Comparing minimum optical phonon frequency, density, maximum zone-centre phonon frequency without LO shift and mean nearest-neighbour distance across crystals that contain titanium

I calculated the minimum optical phonon frequency, density, maximum zone-centre phonon frequency without LO shift and mean nearest-neighbour distance of 7 crystals that contain titanium with SevenNet-l3i5. The program used was SevenNet. The results are collected in the table.

```
crystal,structure,min. optical phonon at Γ (cm⁻¹),density (g/cm³),"max. phonon at Γ, no LO shift (cm⁻¹)",mean nearest-neighbour distance (Å)
TiMo3,P2/m,127,8.82,219,2.6865
ZrTi2Pb3O9,P-3m1,-132,7.81,801,2.1088
BaTiSb2,I4/mmm,-64,5.69,234,3.0797
Mg2HfTiO6,P4/mmm,-298,4.96,893,2.1155
TiNb2CN2,P-6m2,105,6.79,610,2.2358
MgTiO3,cubic perovskite,-282,3.52,614,2.0800
SrTi2PbO6,I-42m,-157,6.53,780,2.1224
```

The density ranges from 3.52 g/cm³ for MgTiO3 to 8.82 g/cm³ for TiMo3. The density and the minimum optical phonon frequency seem to rise together. There may be exceptions to this. One exception can be seen when ZrTi2Pb3O9 is compared with BaTiSb2. ZrTi2Pb3O9 has the higher density, 7.81 g/cm³ against 5.69 g/cm³. But its minimum optical phonon frequency is lower, -132 cm⁻¹ against -64 cm⁻¹. The phonon frequencies are collected in the table. A frequency below zero in the table is really an imaginary frequency. It tells us that this form of the structure is not stable.